Here are 10 crystals with the half-Heusler structure with their effective electron mass, bulk modulus, transverse speed of sound and shear modulus. None of these numbers were measured. They come from PBEsol calculations run in SIESTA.

<table>
<tr><th>crystal</th><th>electron mass (mₑ)</th><th>bulk modulus (GPa)</th><th>transverse speed of sound (km/s)</th><th>shear modulus (GPa)</th></tr>
<tr><td>HfPtSi</td><td>1.044</td><td>175.7</td><td>2.5</td><td>72.56</td></tr>
<tr><td>TiInAu</td><td>0.563</td><td>128.5</td><td>2.2</td><td>46.71</td></tr>
<tr><td>TiAlAu</td><td>0.563</td><td>132.8</td><td>2.7</td><td>57.34</td></tr>
<tr><td>VCoSi</td><td>0.340</td><td>214.5</td><td>4.5</td><td>117.72</td></tr>
<tr><td>TaFeSb</td><td>0.327</td><td>194.6</td><td>2.9</td><td>96.75</td></tr>
<tr><td>HfInAu</td><td>0.302</td><td>128.4</td><td>2.1</td><td>57.13</td></tr>
<tr><td>ZrAlAu</td><td>0.286</td><td>131.9</td><td>2.6</td><td>58.24</td></tr>
<tr><td>LiZnP</td><td>0.277</td><td>73.4</td><td>3.8</td><td>55.21</td></tr>
<tr><td>CaLiBi</td><td>0.147</td><td>29.2</td><td>1.7</td><td>13.52</td></tr>
<tr><td>LiZnSb</td><td>0.061</td><td>57.4</td><td>2.5</td><td>31.43</td></tr>
</table>

The effective electron mass ranges from 0.061 mₑ for LiZnSb up to 1.044 mₑ for HfPtSi. Crystals with a larger effective electron mass mostly have a higher bulk modulus as well. The rule is not strict, though. Not every crystal fits. TiInAu has a larger effective electron mass than TaFeSb, 0.563 mₑ against 0.327 mₑ. Yet its bulk modulus is lower, 128.5 GPa against 194.6 GPa. The same happens with HfPtSi and VCoSi. Of the two, HfPtSi has the larger effective electron mass (1.044 mₑ against 0.340 mₑ). Its bulk modulus, though, is lower: 175.7 GPa against 214.5 GPa. On average, the effective electron mass is 0.162 mₑ for the 3 crystals that contain lithium, and 0.489 mₑ for the others.